Table of electron affinity, minimum direct gap and ionisation energy for a set of sheets that contain selenium

Using the unnamed code with r2SCAN+D3(BJ), we computed the electron affinity, minimum direct gap and ionisation energy for a set of 13 sheets that contain selenium, listed in the table that follows.

| crystal | form | electron affinity (eV) | minimum direct gap (eV) | ionisation energy (eV) |
|---|---|---|---|---|
| Hf2TiSe4S2 | single layer | 5.4 | 0.5 | 5.86 |
| ZrSeS | single layer | 5.3 | 1.0 | 6.20 |
| Zr2Hf3SeS9 | 2 layers | 5.2 | 1.3 | 6.51 |
| Sn3Se4S2 | single layer | 5.2 | 1.6 | 6.54 |
| Sn3TeSe8 | single layer | 5.2 | 1.2 | 5.75 |
| Zr2HfSe6 | single layer | 5.1 | 1.5 | 5.95 |
| Hf3Se5S | single layer | 4.9 | 1.2 | 5.96 |
| ScSiSe3 | single layer | 4.9 | 1.7 | 6.49 |
| Ga3InSe4 | 2 layers | 4.0 | 1.8 | 5.83 |
| SbSe2 | 2 layers | 3.9 | 1.5 | 5.03 |
| WSeS | 4 layers | 3.9 | 1.6 | 5.12 |
| MgPSe3 | single layer | 3.8 | 2.5 | 6.24 |
| Ga4SeS5 | single layer | 3.6 | 2.6 | 6.12 |

At the top of the range, the electron affinity of Hf2TiSe4S2 is largest, at 5.4 eV. At the bottom sits Ga4SeS5, with 3.6 eV. There is a general tendency for a larger electron affinity to come with a smaller minimum direct gap, with some exceptions. Not every crystal fits, though. Sn3Se4S2 has an electron affinity of 5.2 eV against 4.9 eV for Hf3Se5S, but its minimum direct gap, at 1.6 eV, is larger than the 1.2 eV of Hf3Se5S. ScSiSe3 and SbSe2 break the pattern as well: ScSiSe3 has the larger electron affinity (4.9 eV against 3.9 eV), yet its minimum direct gap is larger than that of SbSe2 (1.7 eV against 1.5 eV).